This section reports calculated values of the effective hole mass, density and mean nearest-neighbour distance for 8 crystals that contain niobium. All calculations were carried out in VASP 6.6.1 at the r2SCAN level.

```
crystal            hole mass (mₑ)  density (g/cm³)  mean nearest-neighbour distance (Å)
Li3NbO4 (I-42m)               2.2              3.3                               1.8995
Y2TaNbO8 (P2)                 1.8              6.5                               1.9741
TaNbO5 (Pmm2)                 2.0              6.0                               1.8793
NbAg3Te3Se (Ima2)             0.5              5.7                               2.6330
Ca2NbBiO6 (I4/m)              0.4              5.6                               2.1130
LiNbO2 (P6_3/mmc)             0.7              5.8                               2.1157
TaNbN2 (Pc)                   0.2             11.6                               2.2138
La3Y3TaNbO14 (P1)             2.0              6.4                               2.1062
```

Crystals with a larger mean nearest-neighbour distance tend to have a smaller effective hole mass, although the relation is not strict. A counterexample is provided by Li3NbO4 and TaNbO5. The former has the larger mean nearest-neighbour distance, 1.8995 Å as opposed to 1.8793 Å, but the larger effective hole mass, 2.2 mₑ as opposed to 2.0 mₑ. Of all crystals listed, NbAg3Te3Se shows the largest mean nearest-neighbour distance (2.6330 Å). At the other end of the range stands TaNbO5, with 1.8793 Å. With a mean nearest-neighbour distance of 2.1130 Å, Ca2NbBiO6 is nearly matched by La3Y3TaNbO14 (2.1062 Å) in this respect, yet the effective hole mass differs markedly, being 0.4 mₑ for Ca2NbBiO6 and 2.0 mₑ for La3Y3TaNbO14.